Densities of states near the Fermi level of crystals of space group P6/mmm

For this table we took 12 crystals of space group P6/mmm and ran PBEsol calculations in Elk to get their densities of states near the Fermi level. Before any of this, the crystal structures had been relaxed with r2SCAN. The mean atomic mass was simply worked out from each formula and was not part of the calculated results.

| crystal | DOS within 0.2 eV of the Fermi level (states/eV per atom) | mean atomic mass (u) |
|---|---|---|
| ZrNbB4 | 0.24 | 37.9 |
| HfNbB4 | 0.23 | 52.4 |
| LaPd5 | 0.84 | 111.8 |
| PtGe2 | 0.68 | 113.4 |
| TlAs2 | 0.45 | 118.1 |
| SnSb | 0.52 | 120.2 |
| NaAu5 | 0.20 | 168.0 |
| KAu5 | 0.22 | 170.7 |
| RbAu5 | 0.22 | 178.4 |
| LaHg2 | 0.80 | 180.0 |
| Ta | 1.06 | 180.9 |
| TlBi2 | 0.49 | 207.4 |

The highest density of states near the Fermi level in the table belonged to Ta (1.06 states/eV per atom), and the lowest density of states near the Fermi level belonged to NaAu5 (0.20 states/eV per atom). Put side by side, density of states near the Fermi level and mean atomic mass showed no clear relation for these crystals. Averaged over the 3 crystals that contain gold, the density of states near the Fermi level came to 0.21 states/eV per atom, and over the rest to 0.59 states/eV per atom.